Calculations with r2SCAN in VASP give the densities of states near the Fermi level of the 8 crystals that contain niobium listed in the table below. The crystal structures had been relaxed beforehand with another method, rVV10. One column stands apart: the mean atomic mass is fixed by the formula and is not a result of the calculations.

\begin{tabular}{lrr}
\hline
crystal & mean atomic mass (u) & DOS within 0.2 eV of the Fermi level (states/eV per atom) \\
\hline
NbSi4Ge2C3 (P3m1) & 39 & 0.3 \\
Nb3GeSnC3 (P3m1) & 63 & 0.4 \\
NbVS4 (P-6m2) & 45 & 0.5 \\
NbPtSe2S2 (C2/m) & 85 & 0.6 \\
NbSe2 (P-3m1) & 84 & 0.6 \\
NbFeSe2S2 (P-6m2) & 62 & 0.6 \\
NbFeTe2Se2 (P-6m2) & 94 & 0.6 \\
NbTeS (P-6m2) & 84 & 1.1 \\
\hline
\end{tabular}

Crystals with a higher mean atomic mass tend to have a higher density of states near the Fermi level as well, though the rule is not without exceptions. The tendency does not hold for NbFeTe2Se2 and NbTeS. Here the crystal with the higher mean atomic mass, NbFeTe2Se2 (94 u against 84 u), has the lower density of states near the Fermi level: 0.6 states/eV per atom against 1.1 states/eV per atom. Of all the crystals in the table, NbTeS has the highest density of states near the Fermi level, 1.1 states/eV per atom, and NbSi4Ge2C3 the lowest, 0.3 states/eV per atom.